### Calculated change in volume per atom and distance to the site's neighbours for niobium-doped crystals

Each row is one of 7 niobium-doped crystals. The change in volume per atom and distance to the site's neighbours come from calculations with MACE-MPA-0+D3(BJ). The program was MACE.

```
crystal    crystal structure                      defect  change in volume (%)  mean distance to neighbours (Å)
WMoTe2Se2               P3m1  Nb-doped, cell of 24 atoms                   0.7                             2.68
InSe                     R3m  Nb-doped, cell of 28 atoms                  -4.9                             2.61
TaCuS3                  Pnma  Nb-doped, cell of 40 atoms                  -0.1                             2.56
SnSeS                   P3m1  Nb-doped, cell of 24 atoms                  -1.4                             2.51
TiSnSeS3                P3m1  Nb-doped, cell of 24 atoms                  -1.4                             2.49
Ta3S5                     P1  Nb-doped, cell of 32 atoms                   0.4                             2.46
LaYTa2O8                  P2  Nb-doped, cell of 24 atoms                  -0.1                             2.06
```

There is no clear link between distance to the site's neighbours and change in volume per atom in this table. Nb-doped WMoTe2Se2 has the largest distance to the site's neighbours in the table, at 2.68 Å. Nb-doped LaYTa2O8 has the smallest distance to the site's neighbours, at 2.06 Å.